## Sheets that contain selenium: band gap, layer spacing and interlayer binding energy

Using VASP with r2SCAN+rVV10, the band gap, layer spacing and interlayer binding energy were calculated for 7 sheets that contain selenium. The table below shows what came out.

| crystal | form | band gap (eV) | layer spacing (Å) | binding energy of the two layers (J/m²) |
|---|---|---|---|---|
| GeSb2Se4 | parallel, Se over Se | 0.0 | 14.1664 | 0.1872 |
| Ge2BiSbSe5 | turned 180°, Se over Sb | 0.6 | 16.3406 | 0.2955 |
| BiSbTe2Se | parallel, Te over Te | 0.8 | 11.1675 | 0.1729 |
| ZrSeS | parallel, S over Zr | 0.9 | 6.1959 | 0.2423 |
| PtSe2 | parallel, Se over Pt | 1.0 | 5.7970 | 0.2932 |
| PtSeS | turned 180°, Se over Se | 1.0 | 5.4589 | 0.3261 |
| InSe | parallel, Se over a hollow | 1.5 | 8.4483 | 0.2316 |

The crystal with the largest band gap is InSe (1.5 eV), and the one with the smallest band gap is GeSb2Se4 (0.0 eV). As a rule, crystals with a larger layer spacing have a smaller band gap, though the rule does not hold in every case.

InSe does not follow this pattern. Its layer spacing of 8.4483 Å is larger than the 5.7970 Å of PtSe2, yet its band gap, 1.5 eV, is larger than that of PtSe2 (1.0 eV). On average, the band gap is 0.5 eV for the 3 crystals that contain antimony and 1.1 eV for all the others.